## Table of minimum direct gaps: crystals that contain beryllium

For 6 crystals that contain beryllium, the table shows minimum direct gaps. These are results of r2SCAN+D3(BJ) calculations run in VASP. Geometries come from an earlier relaxation with PBE+D3(BJ). Mean atomic mass is taken from the formula rather than calculated.

| crystal | minimum direct gap (eV) | mean atomic mass (u) |
|---|---|---|
| BeI2 (Ibam) | 4.4 | 87.6 |
| ZnBeTeSe (Pmm2) | 1.8 | 70.2 |
| BeBr2 (Ibam) | 6.1 | 56.3 |
| BeSnS2 (Cm) | 2.6 | 48.0 |
| BeCl2 (Ibam) | 7.4 | 26.6 |
| BeF2 (Ibam) | 9.3 | 15.7 |

BeF2 has the largest minimum direct gap in the table, at 9.3 eV, and ZnBeTeSe the smallest, at 1.8 eV. A larger minimum direct gap tends to go with a lower mean atomic mass, though not in every case. BeI2 and ZnBeTeSe are an exception. The minimum direct gap of BeI2, 4.4 eV, exceeds that of ZnBeTeSe, 1.8 eV, yet the mean atomic mass of BeI2 is higher: 87.6 u against 70.2 u. Along BeF2 9.3 eV, BeCl2 7.4 eV, BeBr2 6.1 eV, BeI2 4.4 eV only one element changes, moving down its group. Each step lowers the minimum direct gap.